# Minimum direct gap and ionisation energy of films that contain gallium, a worked exercise

The table below lists the minimum direct gap and ionisation energy of 6 films that contain gallium, all calculated with LDA in GPAW 26.7.0 with local orbitals.

| crystal | crystal structure | film | minimum direct gap (eV) | ionisation energy (eV) |
|---|---|---|---|---|
| GaInSb2(100) | Pmn2_1 | 6.6 Å | 0.93 | 4.97 |
| GaAl3As4(010) | Cm | 6.0 Å | 0.96 | 5.51 |
| RbGaBrF3(100) | – | 7 Å, Br at the surface | 4.12 | 7.19 |
| RbGaHF3(100) | – | 7 Å, H at the surface | 5.99 | 7.30 |
| RbGaClF3(100) | – | 7 Å, Cl at the surface | 5.06 | 8.08 |
| RbGaF4(100) | – | 7 Å, F at the surface | 5.22 | 8.74 |

The ionisation energy and the minimum direct gap broadly rise together: the crystals with a higher ionisation energy are, for the most part, those with a larger minimum direct gap. Compare RbGaClF3(100) with RbGaHF3(100): RbGaClF3(100) has the higher ionisation energy, 8.08 eV as against 7.30 eV, and yet its minimum direct gap (5.06 eV) is smaller than that of RbGaHF3(100) (5.99 eV). Of all the crystals listed, RbGaHF3(100) has the largest minimum direct gap (5.99 eV) and GaInSb2(100) the smallest (0.93 eV).